Table of substitution energy, distance to the site's neighbours and change in volume per atom for point defects in crystals that contain niobium

The table lists the substitution energy, distance to the site's neighbours and change in volume per atom of 10 point defects in crystals that contain niobium, calculated with PBE in the unnamed code.

```
crystal    crystal structure                                                               defect  substitution energy (eV)  mean distance to neighbours (Å)  change in volume (%)
TaNbC2                 P-6m2                                           Sb-doped, cell of 32 atoms                     5.439                           2.2083                 1.290
Ta2Nb3C5                R-3m                                            W-doped, cell of 40 atoms                     1.663                           2.2217                -0.346
NbN                  WC type  C-doped, −0.5% biaxial strain in the (0001) plane, cell of 54 atoms                     1.523                           2.2292                -0.038
TaNbN2                  Imm2                                            C-doped, cell of 32 atoms                     1.500                           2.2283                 0.259
Nb3Al8                  C2/m                                           Zn-doped, cell of 33 atoms                     0.406                           2.8395                -0.031
TiTaNbSi6                 P2                                           Ge-doped, cell of 36 atoms                     0.395                           2.7231                 0.488
TiNb3N4                 Imm2                                           Hf-doped, cell of 32 atoms                     0.294                           2.2515                 1.295
Ba2NbRuO6              Fm-3m                                            Y-doped, cell of 40 atoms                    -0.093                           2.8027                -0.375
NbCr2            cubic Laves                                           Mn-doped, cell of 24 atoms                    -0.145                           2.4478                -0.369
TaNb3Sb4                  Cm                                           Zr-doped, cell of 32 atoms                    -0.909                           2.8675                 0.781
```

As a rule, where the substitution energy is higher, the distance to the site's neighbours is smaller. Compare Zn-doped Nb3Al8 with Mn-doped NbCr2: substitution energy 0.406 eV against -0.145 eV, distance to the site's neighbours 2.8395 Å against 2.4478 Å. The substitution energy of Zn-doped Nb3Al8 is higher, and still its distance to the site's neighbours is larger. At 5.439 eV, the substitution energy of Sb-doped TaNbC2 is the highest in the table. At -0.909 eV, that of Zr-doped TaNb3Sb4 is the lowest. Only neutral defects are considered, and atoms added or removed are exchanged with the pure elements.